The table below holds effective hole mass, minimum optical phonon frequency, minimum direct gap and effective electron mass for 10 crystals that contain oxygen. All values were calculated with r2SCAN using VASP.

```
crystal    structure  hole mass (mₑ)  min. optical phonon at Γ (cm⁻¹)  minimum direct gap (eV)  electron mass (mₑ)
ScAlO3           R3c             1.1                            244.2                    5.352                 3.4
TiPbBi2O6         R3             0.9                             83.1                    2.617                 0.9
YScAl2O6       P-3m1             1.2                            127.2                    4.981                 0.4
CaMoO4        I4_1/a             2.2                            112.6                    3.803                 2.7
Sr6GeO8        Fm-3m             1.3                             74.2                    2.250                 0.4
AlPO4            I-4             4.0                            123.7                    6.488                 0.6
Si3GeO8         Pmmm             1.3                            202.6                    4.871                 0.4
Cu2O           Pn-3m             0.4                             86.8                    0.770                 0.9
Ca6GeO8        Fm-3m             1.5                            137.7                    3.240                 0.4
LaYAl2O6       P-3m1             1.8                            104.7                    4.399                 0.4
```

ScAlO3 has the highest minimum optical phonon frequency in the table, 244.2 cm⁻¹. Sr6GeO8 has the lowest, 74.2 cm⁻¹. In most rows a higher minimum optical phonon frequency goes with a larger minimum direct gap. Si3GeO8 vs AlPO4: the minimum optical phonon frequency of Si3GeO8 is higher (202.6 cm⁻¹ vs 123.7 cm⁻¹), its minimum direct gap smaller (4.871 eV vs 6.488 eV). Contrary to the trend.